Maximum atomic spin moment and change in volume per atom for a set of point defects in crystals that contain tin

Using the unnamed code with r2SCAN+rVV10, we obtained the maximum atomic spin moment and change in volume per atom of 6 point defects in crystals that contain tin, listed below.

```
crystal   crystal structure                      defect  max. spin moment of an atom (μB)  change in volume (%)
SnS2                 P6_3mc  Au-doped, cell of 54 atoms                             0.255                 -0.44
SnPb3O4                I4mm  Cu-doped, cell of 32 atoms                             0.622                 -0.53
Sn                  diamond  Mo-doped, cell of 32 atoms                             1.899                 -0.91
SnO                  P4/nmm  Mn-doped, cell of 32 atoms                             4.221                 -1.08
AuSn              NiAs type  Fe-doped, cell of 32 atoms                             2.793                 -1.28
Cs2SnCl6              Fm-3m  Cr-doped, cell of 36 atoms                             2.094                 -1.55
```

The change in volume per atom and the maximum atomic spin moment broadly move in opposite directions: where the change in volume per atom is larger, the maximum atomic spin moment is mostly smaller. The trend does not hold for Mn-doped SnO and Cr-doped Cs2SnCl6. Although Mn-doped SnO has the larger change in volume per atom (-1.08 % versus -1.55 %), its maximum atomic spin moment of 4.221 μB is larger than the 2.094 μB of Cr-doped Cs2SnCl6. The change in volume per atom is largest for Au-doped SnS2 (-0.44 %) and smallest for Cr-doped Cs2SnCl6 (-1.55 %).